## Formation energy, lattice parameter a and density in crystals of space group Pmm2 that contain nitrogen

I calculated the formation energy, lattice parameter a and density of 11 crystals of space group Pmm2 that contain nitrogen with LDA in GPAW, and the table below lists the results.

| crystal | formation energy (eV/atom) | a (Å) | density (g/cm³) |
|---|---|---|---|
| In6As4PN | -0.1362 | 4.09 | 5.9 |
| Al3InP3N | -0.5653 | 3.75 | 3.5 |
| TaWCN | -0.8842 | 2.82 | 15.8 |
| TaMoCN | -0.8879 | 2.81 | 12.3 |
| TiTaCN | -0.9046 | 2.76 | 10.3 |
| TaNbCN | -0.9424 | 2.83 | 11.6 |
| YScIn2N4 | -1.0718 | 3.29 | 7.1 |
| YScAlInN4 | -1.2994 | 3.20 | 6.0 |
| TaNbN2 | -1.5835 | 2.84 | 12.1 |
| ZrTiI2N2 | -1.6650 | 3.59 | 5.5 |
| ZrTiN2Cl2 | -1.9541 | 3.35 | 3.8 |

On the whole, the density is lower where the lattice parameter a is larger. In6As4PN does not fit this: its lattice parameter a is larger than that of ZrTiN2Cl2 (4.09 Å against 3.35 Å), yet its density is higher (5.9 g/cm³ against 3.8 g/cm³).

The density ranges from 3.5 g/cm³ for Al3InP3N to 15.8 g/cm³ for TaWCN. The 5 crystals that contain tantalum have a mean density of 12.4 g/cm³, the others one of 5.3 g/cm³.